Crystals of three elements compared by bulk modulus, formation energy, minimum optical phonon frequency and Young's modulus

The table lists the bulk modulus, formation energy, minimum optical phonon frequency and Young's modulus of 11 crystals of three elements, calculated with PBEsol in the unnamed plane-wave code.

| crystal | structure | bulk modulus (GPa) | formation energy (eV/atom) | min. optical phonon at Γ (cm⁻¹) | Young's modulus (GPa) |
|---|---|---|---|---|---|
| YTaC2 | R-3m | 224.93 | −0.57 | 144.00 | 391.66 |
| Ti3MoN4 | P-6m2 | 305.60 | −1.42 | 231.63 | 472.50 |
| Ru6WMo | P-6m2 | 334.50 | −0.06 | 112.01 | 468.79 |
| TaMo2N3 | R32 | 370.51 | −0.78 | 191.61 | 511.08 |
| GaInSe3 | P6_3/mmc | 62.94 | −0.37 | −119.22 | 45.84 |
| NbWC | R3m | 273.70 | −0.26 | 160.98 | 224.15 |
| Ti3NbGe2 | I4mm | 152.47 | −0.62 | 114.99 | 167.37 |
| Na3Ag2Cl5 | Immm | 35.78 | −1.28 | 36.70 | 34.53 |
| CoCuGe2 | Pmn2_1 | 141.41 | −0.12 | 92.74 | 151.88 |
| NbMoSi | Fmmm | 228.06 | −0.48 | 146.19 | 287.36 |
| Al2RhMo | P4/mmm | 193.31 | −0.50 | 71.60 | 253.93 |

The minimum optical phonon frequency and the bulk modulus tend to rise together. NbMoSi and Ru6WMo go against this: NbMoSi has the higher minimum optical phonon frequency (146.19 cm⁻¹ against 112.01 cm⁻¹), yet its bulk modulus is lower (228.06 GPa against 334.50 GPa). The extremes of minimum optical phonon frequency are Ti3MoN4 with 231.63 cm⁻¹ and GaInSe3 with −119.22 cm⁻¹. In the table of phonon frequencies, a negative entry denotes an imaginary frequency, and this indicates that the structure is not stable in this form.